**Crystals of space group R-3m: calculated density, elastic constant C11 and elastic constant C33**

The density, elastic constant C11 and elastic constant C33 of 11 crystals of space group R-3m are listed in the table below. All values were calculated at the PBEsol level with VASP 6.6.1.

```
crystal     density (g/cm³)  C11 (GPa)  C33 (GPa)
K4ZnAs2                2.47         30       41.2
Mg2PI                  3.70        109       79.9
TiNiSi4                4.19        230      299.3
ScInS2                 4.30        100      111.0
RbScSe2                4.48         79       83.3
LiCu3O2                5.11        110      112.9
RbBiTe2                6.04         50       43.9
LaTlS2                 6.04         82       63.8
Li2TaCo3O8             6.22        253      248.0
ScAuTe2                6.57         41      181.3
TlSbTe2                7.45         72       45.9
```

Within this set, the elastic constant C33 and the density appear to be unrelated. The lowest density is obtained for K4ZnAs2, with 2.47 g/cm³, and the highest for TlSbTe2, with 7.45 g/cm³. A mean density of 6.69 g/cm³ is obtained for the 3 crystals that contain tellurium, and one of 4.56 g/cm³ for the remaining crystals.